### Computed band gaps in a set of crystals that contain selenium

Calculations with evGW@r2SCAN in VASP 6.6.1 gave the band gaps of 9 crystals that contain selenium, which are collected in the table. Structural relaxation had been carried out earlier with HSE06, not with the method of these calculations. The mean atomic mass requires no calculation of the kind described here. It is fixed by the formula.

| crystal | structure | mean atomic mass (u) | band gap (eV) |
|---|---|---|---|
| Cu4SeC4S3N4 | R3m | 33 | 3.61 |
| Cu4Se3C4SN4 | R3m | 39 | 3.46 |
| Mg3ZnSe2S2 | Pm | 45 | 4.43 |
| Mg3ZnSe2S2 | Cmm2 | 45 | 4.48 |
| Mg3ZnSe4 | P-43m | 57 | 4.16 |
| GeSe2 | P4_12_12 | 77 | 2.55 |
| GeSe2 | I-42d | 77 | 3.36 |
| Cd4TeSeS2 | Cm | 90 | 1.56 |
| SnSe2 | I-42d | 92 | 2.97 |

A larger band gap mostly goes together with a lower mean atomic mass in this table. Mg3ZnSe2S2 (Cmm2) and Cu4SeC4S3N4 do not follow the tendency. The band gap is 4.48 eV for Mg3ZnSe2S2 (Cmm2) and 3.61 eV for Cu4SeC4S3N4, so larger for Mg3ZnSe2S2 (Cmm2), while the mean atomic mass of Mg3ZnSe2S2 (Cmm2) (45 u) is higher than that of Cu4SeC4S3N4 (33 u). The mean band gap is 4.36 eV among the 3 crystals that contain zinc and 2.92 eV among the remainder. Among these crystals the band gap is largest for Mg3ZnSe2S2 (Cmm2) (4.48 eV) and smallest for Cd4TeSeS2 (1.56 eV).